### Computed minimum direct gap, mean nearest-neighbour distance and electron affinity for a set of films with (110) faces

For 11 films with (110) faces, the minimum direct gap, mean nearest-neighbour distance and electron affinity were calculated with r2SCAN+D3(BJ)-ATM in the unnamed plane-wave code. The results follow.

| crystal | crystal structure | film | minimum direct gap (eV) | mean nearest-neighbour distance (Å) | electron affinity (eV) |
|---|---|---|---|---|---|
| K2O(110) | antifluorite | 6.7 Å | 1.441 | 2.67 | 1.2 |
| Rb2Se(110) | antifluorite | 11.5 Å | 2.101 | 3.39 | 1.4 |
| ScAlN2(110) | P4/mmm | 10.7 Å | 1.732 | 2.08 | 2.0 |
| YSc2N3(110) | – | 9 Å, Y at the surface | 0.419 | 2.21 | 2.8 |
| ScInN2(110) | P4/mmm | 4.6 Å | 0.869 | 2.19 | 3.5 |
| HfSiO4(110) | I4_1/amd | 4.7 Å | 4.566 | 1.72 | 3.6 |
| Bi2SeO6(110) | Ccce | 8.0 Å | 3.143 | 1.88 | 3.7 |
| AlCuSe2(110) | I-42d | 8.0 Å | 1.966 | 2.35 | 3.8 |
| SnO2(110) | Pbcn | 3.7 Å | 2.282 | 1.97 | 5.7 |
| GeO2(110) | rutile | 15.7 Å | 2.261 | 1.85 | 5.9 |
| BSbO4(110) | I4_1/amd | 4.4 Å | 2.094 | 1.60 | 6.3 |

The mean nearest-neighbour distance and the electron affinity broadly move in opposite directions across the table. AlCuSe2(110) and ScAlN2(110) depart from this. AlCuSe2(110) has the larger mean nearest-neighbour distance (2.35 Å against 2.08 Å), yet its electron affinity is larger (3.8 eV against 2.0 eV). No crystal in the table exceeds the mean nearest-neighbour distance of Rb2Se(110), which is 3.39 Å. None falls below that of BSbO4(110), which is 1.60 Å.